The table below lists 13 crystals of four elements with their formation energy and maximum zone-centre phonon frequency without LO shift, all calculated with MACE-MPA-0 in MACE.

```json
[
  {"crystal": "YScAl2O6 (R32)", "formation energy (eV/atom)": -3.36, "max. phonon at Γ, no LO shift (cm⁻¹)": 749},
  {"crystal": "Ba3HfTi2O9 (P4/mmm)", "formation energy (eV/atom)": -3.31, "max. phonon at Γ, no LO shift (cm⁻¹)": 724},
  {"crystal": "BaCaSn2O6 (P4mm)", "formation energy (eV/atom)": -2.29, "max. phonon at Γ, no LO shift (cm⁻¹)": 713},
  {"crystal": "Sr2NbAuO6 (Fm-3m)", "formation energy (eV/atom)": -2.17, "max. phonon at Γ, no LO shift (cm⁻¹)": 744},
  {"crystal": "Ti2SnPb3O9 (Cmmm)", "formation energy (eV/atom)": -2.13, "max. phonon at Γ, no LO shift (cm⁻¹)": 769},
  {"crystal": "Ba2NiI2Cl4 (I4/mmm)", "formation energy (eV/atom)": -1.73, "max. phonon at Γ, no LO shift (cm⁻¹)": 295},
  {"crystal": "Cs2InAuBr6 (Pmn2_1)", "formation energy (eV/atom)": -1.20, "max. phonon at Γ, no LO shift (cm⁻¹)": 220},
  {"crystal": "Mg2Zn3CdS6 (P3m1)", "formation energy (eV/atom)": -0.97, "max. phonon at Γ, no LO shift (cm⁻¹)": 355},
  {"crystal": "Sc2Ga3InN6 (Cm)", "formation energy (eV/atom)": -0.61, "max. phonon at Γ, no LO shift (cm⁻¹)": 614},
  {"crystal": "Sc2GaPt8Sb (R3m)", "formation energy (eV/atom)": -0.59, "max. phonon at Γ, no LO shift (cm⁻¹)": 243},
  {"crystal": "La2MgCdAg4 (P4/mmm)", "formation energy (eV/atom)": -0.29, "max. phonon at Γ, no LO shift (cm⁻¹)": 154},
  {"crystal": "Cu2HgSiTe4 (I-42m)", "formation energy (eV/atom)": -0.14, "max. phonon at Γ, no LO shift (cm⁻¹)": 319},
  {"crystal": "GeSnPb5C5 (Cm)", "formation energy (eV/atom)": 1.18, "max. phonon at Γ, no LO shift (cm⁻¹)": 462}
]
```

As a rule of thumb for this table, the higher the formation energy, the lower the maximum zone-centre phonon frequency without LO shift, although the trend is not strict. The trend does not hold for GeSnPb5C5 and Cs2InAuBr6. The formation energy is 1.18 eV/atom for GeSnPb5C5 and −1.20 eV/atom for Cs2InAuBr6, while the maximum zone-centre phonon frequency without LO shift is 462 cm⁻¹ for GeSnPb5C5, which is higher than the 220 cm⁻¹ of Cs2InAuBr6. Looking at the maximum zone-centre phonon frequency without LO shift, Ti2SnPb3O9 comes out on top with 769 cm⁻¹, and La2MgCdAg4 comes last with 154 cm⁻¹. On average, the maximum zone-centre phonon frequency without LO shift is 740 cm⁻¹ for the 5 crystals that contain oxygen and 333 cm⁻¹ for all others.